The band gap, maximum atomic spin moment and mean nearest-neighbour distance of 6 sheets that contain chlorine were computed at the PW91 level with SIESTA. The table below collects the results.

```
crystal	band gap (eV)	max. spin moment of an atom (μB)	mean nearest-neighbour distance (Å)
MnCdCl4	2.30	4.7	2.59
Cr2Br5Cl	1.51	3.1	2.47
CrBr2Cl	1.52	3.1	2.45
TiCl3	0.00	0.9	2.43
Cr2BrCl5	1.66	3.0	2.38
CrCl3	1.77	3.0	2.36
```

Crystals with a larger maximum atomic spin moment mostly had a larger mean nearest-neighbour distance as well. Against this tendency, the mean nearest-neighbour distance of CrCl3 (2.36 Å) was smaller than that of TiCl3 (2.43 Å), even though its maximum atomic spin moment was larger (3.0 μB against 0.9 μB). The largest maximum atomic spin moment was found for MnCdCl4, at 4.7 μB. The smallest maximum atomic spin moment belonged to TiCl3, at 0.9 μB.